## Films with (0001) faces, calculated ionisation energy, electron affinity and band gap

The table lists 9 films with (0001) faces with their ionisation energy, electron affinity and band gap, calculated with SCAN in VASP. Geometries: relaxed earlier with PBEsol.

| crystal | crystal structure | film | ionisation energy (eV) | electron affinity (eV) | band gap (eV) |
|---|---|---|---|---|---|
| CaMg2Bi2(0001) | P-3m1 | 22.8 Å | 3.822 | 3.01 | 0.808 |
| Ge3N4(0001) | P6_3/m | 7.7 Å | 6.213 | 5.12 | 1.092 |
| Li3Bi(0001) | P6_3/mmc | 8.5 Å | 3.092 | 1.94 | 1.151 |
| Si3N4(0001) | P6_3/m | 4.4 Å | 6.053 | 4.54 | 1.516 |
| SnO2(0001) | P3_221 | 10.4 Å | 7.683 | 5.55 | 2.137 |
| Al3InO6(0001) | – | 9 Å, In at the surface | 4.667 | 2.28 | 2.392 |
| AlCoO3(0001) | R-3 | 8.6 Å | 8.018 | 5.54 | 2.482 |
| SiO2(0001) | P3_121 | 16.4 Å | 8.737 | 4.40 | 4.340 |
| Al2O3(0001) | – | 9 Å, Al at the surface | 7.003 | 1.41 | 5.597 |

Crystals with a higher ionisation energy mostly have a larger band gap as well. Ge3N4(0001) and Al3InO6(0001) run against this. Ge3N4(0001) has the higher ionisation energy (6.213 eV against 4.667 eV), but its band gap, 1.092 eV, is smaller than the 2.392 eV of Al3InO6(0001). The 5 crystals that contain oxygen have a mean band gap of 3.390 eV, the others one of 1.142 eV. The band gap ranges from 0.808 eV for CaMg2Bi2(0001) to 5.597 eV for Al2O3(0001).